**Bulk modulus, volume per atom and band gap of crystals that contain thorium, computed values**

Listed here are 8 crystals that contain thorium together with their bulk modulus, volume per atom and band gap, which were computed with rVV10 using the unnamed plane-wave code.

```
crystal             bulk modulus (GPa)  volume per atom (Å³)  band gap (eV)
ThSe3 (P2_1/m)                    32.7                 29.76            1.0
ThCaBr6 (Pmma)                    27.6                 29.55            2.1
ThCa2HfBr12 (Pmm2)                26.7                 28.73            1.1
Th2SeS5 (Pm)                      34.4                 26.85            1.4
ThS3 (P2_1/m)                     36.5                 26.03            1.8
ThS (rock salt)                  114.5                 24.04            0.0
ThC (rock salt)                  133.1                 19.61            0.0
ThN (rock salt)                  173.5                 17.74            0.0
```

At one end of the range stands ThN, whose bulk modulus of 173.5 GPa is the highest in the table, and at the other end ThCa2HfBr12, with 26.7 GPa. In general, a higher bulk modulus goes along with a smaller volume per atom in this set. ThSe3 and ThCa2HfBr12 go against this: ThSe3 has the higher bulk modulus of the two (32.7 GPa against 26.7 GPa), yet its volume per atom is larger (29.76 Å³ against 28.73 Å³).